For 6 crystals that contain molybdenum, the table gives the volume per atom and Fermi velocity as calculated with r2SCAN+SOC. The calculations were run in the unnamed code.

```
crystal	structure	volume per atom (Å³)	mean Fermi velocity (×10⁵ m/s)
W3Mo	Fm-3m	15.847	5.9
Nb2Mo	I4/mmm	17.119	5.4
V2Mo	I4/mmm	13.945	4.0
Hf2Mo	I4/mmm	19.764	3.4
MoSiC2	R3m	11.605	3.2
Ti2Mo	I4/mmm	16.439	2.7
```

Of all the crystals here, W3Mo has the highest Fermi velocity (5.9 ×10⁵ m/s), while Ti2Mo has the lowest (2.7 ×10⁵ m/s). I don't see a clear connection between the Fermi velocity and the volume per atom in these results.